Calculations with LDA in SIESTA provided the densities of states near the Fermi level of the 10 crystals that contain germanium collected in the following table. Prior to these calculations, the structures were relaxed with PBEsol. The column for mean atomic mass is derived from the composition of each crystal rather than from the calculations.

| crystal | structure | mean atomic mass (u) | DOS within 0.2 eV of the Fermi level (states/eV per atom) |
|---|---|---|---|
| Pt3RuSi3Ge | R3 | 105.40 | 0.39 |
| Ge3Sn | R3m | 84.15 | 0.06 |
| TiTaSiGe | Pmmm | 82.38 | 0.48 |
| WMoSi2Ge2 | P4/mmm | 80.20 | 0.16 |
| Pd5Si3Ge2 | C2/m | 76.16 | 0.34 |
| Pd3RuSi3Ge | R3 | 72.15 | 0.44 |
| GeSn4C5 | R3m | 60.75 | 0.16 |
| ScGe | Cmcm | 58.79 | 0.51 |
| TiVSi2Ge2 | C2 | 50.04 | 0.36 |
| Si7Ge | R3 | 33.65 | 0.12 |

The values given here reveal no systematic dependence of the density of states near the Fermi level on the mean atomic mass. The values of the density of states near the Fermi level span the interval between 0.06 states/eV per atom, found for Ge3Sn, and 0.51 states/eV per atom, found for ScGe.